**Computed defect formation energy and maximum shift of a host atom of point defects in crystals that contain germanium**

This table collects calculated values of defect formation energy and maximum shift of a host atom for 11 point defects in crystals that contain germanium. The calculations used PBEsol as implemented in GPAW 26.7.0.

```
crystal     crystal structure                                                                   defect  defect formation energy (eV)  max. shift of a host atom (Å)
Si2Ge3C                  P3m1                                         O interstitial, cell of 25 atoms                          −3.4                           0.42
Si5GeN8                  R-3m                               Si vacancy (4-fold site), cell of 27 atoms                          10.2                           0.23
Ba3Ge4                   Cmmm                               Ba vacancy (site 2 of 5), cell of 27 atoms                           2.9                           0.21
HfGeO4                   Cmmm                                             Hf vacancy, cell of 23 atoms                          15.5                           0.20
Cs2GeCl6                Fm-3m                                        Cs interstitial, cell of 37 atoms                          −0.2                           0.19
Si3GeSn2C4                R3m                        Sn-on-Si antisite (next to 3 C), cell of 30 atoms                           0.3                           0.22
Ge                   I4_1/amd  F interstitial, +1% biaxial strain in the (001) plane, cell of 33 atoms                          −1.8                           0.04
GeSb2Te3S                   –                        Sb vacancy (site 2 of 2), sheet, cell of 27 atoms                           1.8                           0.25
Si3Ge2C                  Imm2                               Si vacancy (next to 2 C), cell of 29 atoms                           2.0                           0.58
Si3Ge3N8                 P31c                                        Ge interstitial, cell of 29 atoms                           4.0                           0.33
Si5Ge2C3                   C2                                C vacancy (site 1 of 2), cell of 29 atoms                           2.2                           1.24
```

Among these crystals, the C vacancy in Si5Ge2C3 reaches the largest maximum shift of a host atom. The crystal with the smallest maximum shift of a host atom is the F interstitial in Ge. The maximum shift of a host atom does not follow the defect formation energy in any evident way. For the 4 crystals that contain carbon, the mean maximum shift of a host atom is 0.61 Å. It is 0.21 Å for all other crystals. The defects are neutral. Their energies refer to atoms exchanged with the pure elements.